I ran SevenNet-l3i5 calculations in SevenNet for 11 crystals of space group R-3m. The table gives their density and volume per atom. The mean atomic mass is not a result of the calculations. It follows from the formula.

| crystal | density (g/cm³) | mean atomic mass (u) | volume per atom (Å³) |
|---|---|---|---|
| AuPt4 | 20.0 | 195.5 | 16.192 |
| Cd2AuPtGe2 | 9.6 | 127.0 | 21.899 |
| GeSnSe2 | 5.7 | 87.3 | 25.433 |
| ZnPbS2 | 6.5 | 84.2 | 21.395 |
| HfTaO4 | 11.0 | 70.6 | 10.693 |
| Hf2Ti3CN4 | 8.9 | 56.9 | 10.623 |
| LiCu3O2 | 4.9 | 38.3 | 13.042 |
| Sc2CO | 4.0 | 29.5 | 12.140 |
| Cu2H3ClO3 | 3.6 | 23.7 | 10.827 |
| Li2MgMn3O8 | 3.8 | 23.6 | 10.351 |
| Al4C3 | 2.9 | 20.6 | 11.656 |

The highest density belongs to AuPt4, with 20.0 g/cm³. The lowest belongs to Al4C3, with 2.9 g/cm³. Crystals with a higher density mostly have a higher mean atomic mass as well. It is a tendency, not a strict rule. HfTaO4 is one case that doesn't fit. Its density of 11.0 g/cm³ is higher than the 5.7 g/cm³ of GeSnSe2. Its mean atomic mass of 70.6 u is lower than the 87.3 u of GeSnSe2. Why is GeSnSe2 less dense than HfTaO4, although its atoms are heavier? The volume per atom explains it fully. For GeSnSe2 it is 25.433 Å³, and for HfTaO4 it is 10.693 Å³. Density is mean atomic mass over volume per atom, so the larger volume more than offsets the larger mass.